The table below lists the maximum shift of a host atom, outward shift of the neighbours and density of states near the Fermi level of 8 point defects in crystals that contain titanium, all calculated with r2SCAN in the unnamed plane-wave code.

| crystal | crystal structure | defect | max. shift of a host atom (Å) | mean outward shift of neighbours (Å) | DOS within 0.4 eV of the Fermi level (states/eV per atom) |
|---|---|---|---|---|---|
| TiMo8 | I4/mmm | Ti-on-Mo antisite (next to 6 Mo and 2 Ti), cell of 27 atoms | 0.030 | 0.02 | 0.6 |
| Ti4Al2WC3 | R3m | Al vacancy (next to 6 Al and 6 Ti), cell of 39 atoms | 0.034 | 0.00 | 0.4 |
| Zr2HfTiN4 | P2/m | Ti-on-Hf antisite, cell of 32 atoms | 0.047 | -0.02 | 0.4 |
| TiAlPt2 | P4/mmm | Al-on-Ti antisite, −1% biaxial strain in the (001) plane, cell of 48 atoms | 0.049 | 0.00 | 0.6 |
| ZrHf2TiN4 | C2/m | Ti vacancy, cell of 31 atoms | 0.114 | 0.11 | 0.3 |
| TiZn3AgP4 | P-43m | Ti vacancy, cell of 35 atoms | 0.117 | -0.10 | 0.5 |
| LuTiSi | P4/nmm | Si-on-Ti antisite, cell of 24 atoms | 0.174 | -0.04 | 0.7 |
| Ti5Ga4 | P6_3/mcm | Ti vacancy (11-fold site), cell of 35 atoms | 0.452 | -0.10 | 0.9 |

On the whole, the outward shift of the neighbours was smaller where the maximum shift of a host atom was larger, although the tendency was not strict. The tendency did not hold for the Ti vacancy in ZrHf2TiN4 and the Al vacancy in Ti4Al2WC3. Although the maximum shift of a host atom of the Ti vacancy in ZrHf2TiN4 was larger (0.114 Å, compared with 0.034 Å), its outward shift of the neighbours came out larger (0.11 Å, compared with 0.00 Å).